This table covers 12 films that contain silicon. Its columns give the work function, surface energy and mean nearest-neighbour distance. The numbers come from PBEsol calculations run in VASP 6.6.1.

```
crystal          crystal structure    film  work function (eV)  surface energy (J/m²)  mean nearest-neighbour distance (Å)
SiC7(11-20)                   P3m1   6.6 Å                5.12                   2.18                               1.5186
CoNiSi4(100)                  Pmmn   7.5 Å                5.06                   1.77                               2.2991
NiSi2(111)                fluorite   9.3 Å                4.53                   1.21                               2.3055
Ni6SiSe2(100)                 I4mm   5.3 Å                4.78                   1.54                               2.3091
NiPtSi(110)           half-Heusler   9.7 Å                5.13                   1.74                               2.3420
LaNi2Si2(100)               I4/mmm   4.1 Å                3.86                   1.61                               2.3728
PtSi(100)                     Pnma  16.8 Å                5.08                   1.74                               2.3988
VSi2(0001)                  P6_222   4.2 Å                4.38                   2.34                               2.4271
ZrIr2MoSi2(010)             Pmc2_1   7.2 Å                3.96                   2.77                               2.4594
WMo2Si6(001)                  C222   6.6 Å                4.31                   2.26                               2.5197
HfPdSi(001)                   Pnma  15.1 Å                3.92                   2.64                               2.5448
SrSi2(100)                I4_1/amd   6.6 Å                3.48                   0.94                               2.5879
```

There is a tendency in the table. Crystals with a larger work function generally show a smaller mean nearest-neighbour distance. It holds for most crystals, but not necessarily for all. Take NiPtSi(110) and CoNiSi4(100) as a counterexample. Their work function values are 5.13 eV and 5.06 eV. Their mean nearest-neighbour distance values are 2.3420 Å and 2.2991 Å. So NiPtSi(110) has the larger work function, but its mean nearest-neighbour distance is larger. Let us start with the work function. NiPtSi(110) has the largest work function in the table, at 5.13 eV. SrSi2(100) has the smallest, at 3.48 eV.